### A table of density and volume per atom for crystals that contain cadmium

Using SevenNet with SevenNet-0, we calculated the density and volume per atom of 9 crystals that contain cadmium. The results are tabulated here. Mean atomic mass is derived from composition, not from the calculations.

| crystal | density (g/cm³) | volume per atom (Å³) | mean atomic mass (u) |
|---|---|---|---|
| CdTe (NiAs type) | 6.8 | 29.415 | 120.00 |
| CdCu2SnSe4 (I-42m) | 5.5 | 25.360 | 84.26 |
| Zn3CdSe4 (Pmm2) | 5.2 | 25.104 | 78.05 |
| Lu4CdNi (F-43m) | 10.0 | 24.102 | 145.16 |
| ZnCd2Se3 (I4/mmm) | 6.5 | 22.389 | 87.85 |
| CdGeAsN (P3m1) | 5.8 | 19.735 | 68.49 |
| ZnCdO2 (Cm) | 6.0 | 14.569 | 52.45 |
| Zn5Cd2CuO8 (P3m1) | 5.8 | 13.370 | 46.45 |
| ScAl2InCd2O8 (Pm) | 5.4 | 12.481 | 40.47 |

Among all entries, CdTe has the largest volume per atom at 29.415 Å³, while ScAl2InCd2O8 has the smallest at 12.481 Å³. A higher mean atomic mass mostly goes with a larger volume per atom, though not in every case. This does not hold for Lu4CdNi and CdCu2SnSe4: Lu4CdNi has the higher mean atomic mass (145.16 u against 84.26 u), but its volume per atom is smaller (24.102 Å³ against 25.360 Å³). On average, volume per atom is 13.473 Å³ for the 3 crystals that contain oxygen and 24.351 Å³ for the rest.